Computed values: defect formation energy and maximum atomic spin moment of point defects in crystals that contain indium

The table covers 8 point defects in crystals that contain indium. Its columns give the defect formation energy and maximum atomic spin moment, computed with PBE in Quantum ESPRESSO 7.5.

| crystal | crystal structure | defect | defect formation energy (eV) | max. spin moment of an atom (μB) |
|---|---|---|---|---|
| Y2AlGa2InN6 | P1 | N vacancy (site 6 of 6), cell of 35 atoms | 2.6 | 0.08 |
| KInBr2 | P-3m1 | Br interstitial, cell of 37 atoms | 0.4 | 0.10 |
| In2AsP | P-4m2 | As interstitial, cell of 33 atoms | 2.6 | 0.13 |
| InAs | zinc blende | As interstitial, cell of 33 atoms | 2.5 | 0.14 |
| In2CdS4 | spinel | Cd vacancy, cell of 27 atoms | 3.7 | 0.24 |
| Ga5InN6 | Pm | Ga vacancy (site 2 of 5), cell of 23 atoms | 6.6 | 0.53 |
| Ga2InN3 | P6_3mc | In vacancy, cell of 35 atoms | 5.4 | 0.53 |
| Ga3InO6 | Cm | Ga vacancy (site 1 of 3), cell of 29 atoms | 8.6 | 0.57 |

The highest defect formation energy belongs to the Ga vacancy in Ga3InO6, with 8.6 eV. The lowest defect formation energy belongs to the Br interstitial in KInBr2, with 0.4 eV. Compare the defect formation energy with the maximum atomic spin moment. In most cases the crystal whose defect formation energy is higher also has the larger maximum atomic spin moment.

The N vacancy in Y2AlGa2InN6 is an exception. Its defect formation energy is higher than that of the As interstitial in InAs (2.6 eV against 2.5 eV). Yet its maximum atomic spin moment is smaller: 0.08 μB against 0.14 μB. 4 crystals in the table contain gallium. Their mean defect formation energy is 5.8 eV. The rest average 2.3 eV. The defect energies are for neutral defects. Atoms added or removed come from, or go to, the pure elements.